All of the numbers in the following table come from calculations with PBEsol+D3(BJ), run in SIESTA. They give the elastic constant C33, transverse speed of sound and formation energy of 6 crystals that contain magnesium.

| crystal | structure | C33 (GPa) | transverse speed of sound (km/s) | formation energy (eV/atom) |
|---|---|---|---|---|
| Ca2MgO3 | P-3m1 | 262.32 | 5.079 | -3.161 |
| Mg4CdSe3S2 | I-4m2 | 59.81 | 2.084 | -1.174 |
| MgCd3Se2S2 | R3m | 89.20 | 1.755 | -0.764 |
| Mg2HgTe2Se | I-4m2 | 43.79 | 1.449 | -0.633 |
| MgCd4Se5 | I-4m2 | 64.30 | 1.632 | -0.629 |
| MgHg3Se2S2 | R3m | 81.83 | 1.216 | -0.523 |

If we sort the table by transverse speed of sound, Ca2MgO3 comes out on top with 5.079 km/s, and MgHg3Se2S2 sits at the bottom with 1.216 km/s. In most cases, the crystal with the higher formation energy of a pair is also the one whose transverse speed of sound is lower, so one property tends to fall as the other rises. We should not expect the rule to hold for every pair. For MgCd4Se5 and Mg2HgTe2Se, the formation energy values are -0.629 eV/atom and -0.633 eV/atom, so MgCd4Se5 has the higher one, but the transverse speed of sound values are 1.632 km/s and 1.449 km/s, and the transverse speed of sound of MgCd4Se5 is higher.